Below you'll find 10 films with (110) faces that contain sulfur with their electron affinity, ionisation energy and band gap. These are calculated values. The method was r2SCAN, run in VASP 6.6.1. I took structures that had already been relaxed with PBEsol.

| crystal | crystal structure | film | electron affinity (eV) | ionisation energy (eV) | band gap (eV) |
|---|---|---|---|---|---|
| AgGaS2(110) | I-42d | 16.0 Å | 4.213 | 6.121 | 1.909 |
| TiSnS4(110) | – | 8 Å, S at the surface | 5.452 | 6.311 | 0.859 |
| CaSO4(110) | F-43m | 6.0 Å | 1.861 | 7.796 | 5.935 |
| CaS(110) | rock salt | 10.0 Å | 2.146 | 4.490 | 2.344 |
| ZrSiSO3(110) | – | 9 Å, S at the surface | 4.272 | 6.737 | 2.466 |
| Li2S(110) | antifluorite | 16.0 Å | 1.669 | 5.666 | 3.997 |
| PbS(110) | rock salt | 12.5 Å | 3.315 | 4.636 | 1.321 |
| MgCdS2(110) | P4/mmm | 15.9 Å | 4.223 | 5.014 | 0.791 |
| ZrSnS4(110) | – | 8 Å, S at the surface | 5.228 | 6.407 | 1.178 |
| Sb2AsS2(110) | C2/m | 7.3 Å | 4.143 | 5.391 | 1.248 |

Crystals with a larger electron affinity mostly have a smaller band gap. It is a tendency, not a strict rule. Against this, ZrSiSO3(110) has a larger electron affinity than PbS(110) (4.272 eV against 3.315 eV). Its band gap, 2.466 eV, is larger than that of PbS(110), 1.321 eV. For band gap, CaSO4(110) is at the top with 5.935 eV. MgCdS2(110) is at the bottom with 0.791 eV.